The following table gives calculated values for the basal-plane Drude plasma energy, basal-plane phonon-limited resistivity at 300 K and formation energy of 13 crystals of space group P4/mmm. The calculations were carried out in the unnamed code with PBEsol.

| crystal | basal-plane Drude plasma energy (eV) | basal-plane phonon-limited resistivity at 300 K (μΩ cm) | formation energy (eV/atom) |
|---|---|---|---|
| Ta3Ru2W | 4.325 | 49.0 | -0.28 |
| TiAlW2 | 3.494 | 38.5 | 0.05 |
| ZrTiN2 | 7.834 | 21.3 | -1.85 |
| Nb3W | 8.326 | 10.7 | -0.02 |
| TiAlMo2 | 3.194 | 46.4 | -0.10 |
| Lu2Y2O | 3.578 | 51.7 | -1.14 |
| HfTaC2 | 6.409 | 16.4 | -0.86 |
| NbRhIr2 | 5.786 | 7.6 | -0.60 |
| InCuPd2 | 4.331 | 8.4 | -0.41 |
| Hf2AlCu | 4.620 | 27.1 | -0.25 |
| NiAuSn4 | 6.629 | 13.4 | -0.17 |
| AlGaNi2 | 7.332 | 7.3 | -0.55 |
| Zr2TiIn | 4.363 | 37.6 | -0.18 |

The formation energy ranges from -1.85 eV/atom for ZrTiN2 to 0.05 eV/atom for TiAlW2. We find no clear connection between basal-plane Drude plasma energy and formation energy among these crystals. The 3 crystals that contain tungsten have a mean formation energy of -0.08 eV/atom, while the others have a mean of -0.61 eV/atom.